This data set lists the ionisation energy, minimum direct gap and electron affinity of 7 films that contain tellurium, all calculated with rSCAN in VASP 6.6.1. The geometries come from an earlier relaxation with PBEsol and were kept as they were for the present calculations.

```json
[
  {"crystal": "Mg4TeS3(11-20)", "crystal structure": "P3m1", "film": "6.2 Å", "ionisation energy (eV)": 5.968, "minimum direct gap (eV)": 3.12, "electron affinity (eV)": 2.9},
  {"crystal": "Sb4Te3Se3(010)", "crystal structure": "C2/m", "film": "4.2 Å", "ionisation energy (eV)": 5.311, "minimum direct gap (eV)": 1.65, "electron affinity (eV)": 3.7},
  {"crystal": "Hg3Te2Se(100)", "crystal structure": "I-4m2", "film": "6.8 Å", "ionisation energy (eV)": 5.184, "minimum direct gap (eV)": 0.82, "electron affinity (eV)": 4.4},
  {"crystal": "Ge5Te3S2(010)", "crystal structure": "Cm", "film": "8.0 Å", "ionisation energy (eV)": 4.958, "minimum direct gap (eV)": 0.95, "electron affinity (eV)": 4.1},
  {"crystal": "Ge2SnTe2Se(11-20)", "crystal structure": "P3m1", "film": "4.2 Å", "ionisation energy (eV)": 4.777, "minimum direct gap (eV)": 0.96, "electron affinity (eV)": 4.0},
  {"crystal": "HgPb3Te3Se(010)", "crystal structure": "Amm2", "film": "6.1 Å", "ionisation energy (eV)": 4.683, "minimum direct gap (eV)": 0.92, "electron affinity (eV)": 4.0},
  {"crystal": "GeSnSb2Te3Se2(010)", "crystal structure": "Cm", "film": "11.8 Å", "ionisation energy (eV)": 4.658, "minimum direct gap (eV)": 0.69, "electron affinity (eV)": 4.0}
]
```

In general, the ionisation energy follows the minimum direct gap: where the minimum direct gap is larger, the ionisation energy is usually higher too. An example that runs the other way is Ge2SnTe2Se(11-20), whose minimum direct gap of 0.96 eV is larger than the 0.82 eV of Hg3Te2Se(100), while its ionisation energy, 4.777 eV, is lower than the 5.184 eV found for Hg3Te2Se(100). The minimum direct gap is largest for Mg4TeS3(11-20), with 3.12 eV, and smallest for GeSnSb2Te3Se2(010), with 0.69 eV.